## Crystals that contain zirconium: mean nearest-neighbour distance and formation energy

This screening covers 6 crystals that contain zirconium. For each crystal, the mean nearest-neighbour distance and formation energy were computed at the r2SCAN level using VASP.

\begin{tabular}{lrrr}
\hline
crystal & structure & mean nearest-neighbour distance (Å) & formation energy (eV/atom) \\
\hline
ZrTiSe4 & Imma & 2.60 & -1.4164 \\
ZrW3O8 & P1 & 2.03 & -2.2189 \\
ZrHf3Ga2 & Fmm2 & 2.78 & -0.4834 \\
BaCaZr2O6 & Cmcm & 2.20 & -3.6014 \\
ZrHf2TaSi8 & C222 & 2.61 & -0.4728 \\
ZrHfGa & Ima2 & 2.80 & -0.4988 \\
\hline
\end{tabular}

The formation energy of ZrHf2TaSi8 is the highest in this set, at -0.4728 eV/atom. At the other end, BaCaZr2O6 has a formation energy of -3.6014 eV/atom. There is a tendency for mean nearest-neighbour distance and formation energy to move in the same direction. Crystals with a larger mean nearest-neighbour distance mostly show a higher formation energy. Compare ZrHfGa with ZrHf2TaSi8. The mean nearest-neighbour distance is 2.80 Å for ZrHfGa and 2.61 Å for ZrHf2TaSi8. The formation energy, however, is -0.4988 eV/atom for ZrHfGa and -0.4728 eV/atom for ZrHf2TaSi8, so that of ZrHfGa is lower. Averaged over the 3 crystals that contain hafnium, the formation energy is -0.4850 eV/atom. Averaged over the rest, it is -2.4122 eV/atom.